**Band gaps: values for crystals of space group P4/mmm that contain chlorine**

Listed here are 9 crystals of space group P4/mmm that contain chlorine with their band gaps. The values were calculated with HSE06, using VASP. Before these calculations, the structures were relaxed with PBEsol. Mean atomic masses are derived from the formulae, not from the calculations.

| crystal | mean atomic mass (u) | band gap (eV) |
|---|---|---|
| Tl2BrCl | 131.03 | 2.63 |
| CsCuICl | 89.70 | 1.83 |
| Cs2ClF | 80.07 | 6.41 |
| Rb2ClF | 56.35 | 6.67 |
| Rb4HCl3 | 56.15 | 4.34 |
| RbFeCl4 | 47.19 | 2.65 |
| K2ClF | 33.16 | 6.96 |
| Na2ClF | 25.11 | 6.97 |
| Li2ClF | 17.08 | 8.07 |

Crystals with a larger band gap tend to have a lower mean atomic mass, although the relation is not strict. One exception is Cs2ClF: its band gap of 6.41 eV is larger than the 2.65 eV of RbFeCl4, but its mean atomic mass, 80.07 u, is higher than that of RbFeCl4, 47.19 u.